Longitudinal speed of sound, elastic constant C11 and transverse speed of sound calculated for crystals of space group R3m

The following table reports calculated longitudinal speed of sound, elastic constant C11 and transverse speed of sound for 14 crystals of space group R3m, obtained with MACE-MPA-0 in MACE 0.3.16. The column for the mean atomic mass contains values derived from the chemical formulae, not from the calculations.

| crystal | longitudinal speed of sound (km/s) | C11 (GPa) | transverse speed of sound (km/s) | mean atomic mass (u) |
|---|---|---|---|---|
| MgHgTeSe | 3.2 | 61.6 | 1.6 | 107.9 |
| Al4GaSb5 | 4.5 | 91.9 | 2.4 | 78.6 |
| NbGaC2 | 5.1 | 184.6 | 2.5 | 46.7 |
| Si5Sn3 | 5.1 | 106.8 | 2.5 | 62.1 |
| CoNi3Pd4 | 5.1 | 287.3 | 2.6 | 82.6 |
| TaGaC2 | 5.2 | 258.5 | 2.6 | 68.7 |
| TiAl2Co | 5.4 | 127.6 | 2.0 | 40.2 |
| KNbO3 | 5.5 | 177.6 | 2.6 | 36.0 |
| Al2Ga3SbP4 | 5.7 | 126.2 | 3.1 | 50.9 |
| Co2NiCu | 5.8 | 326.4 | 3.1 | 60.0 |
| Hf2V2N3 | 5.8 | 390.4 | 3.0 | 71.6 |
| AlInP2 | 6.1 | 143.0 | 3.2 | 50.9 |
| AlGaPN | 6.3 | 144.6 | 3.4 | 35.4 |
| HfTi2Nb2N5 | 7.3 | 444.7 | 3.8 | 53.0 |

Among the crystals considered, HfTi2Nb2N5 has the highest longitudinal speed of sound (7.3 km/s), whereas MgHgTeSe has the lowest longitudinal speed of sound (3.2 km/s). For the majority of entries, a crystal whose transverse speed of sound is higher than that of another also has a higher longitudinal speed of sound. Comparing CoNi3Pd4 and TiAl2Co shows a deviation from this behaviour, since CoNi3Pd4 combines a higher transverse speed of sound (2.6 km/s against 2.0 km/s) with a longitudinal speed of sound that is lower (5.1 km/s against 5.4 km/s). The 3 crystals that contain nitrogen have a mean longitudinal speed of sound of 6.5 km/s, compared with 5.2 km/s for the remaining crystals.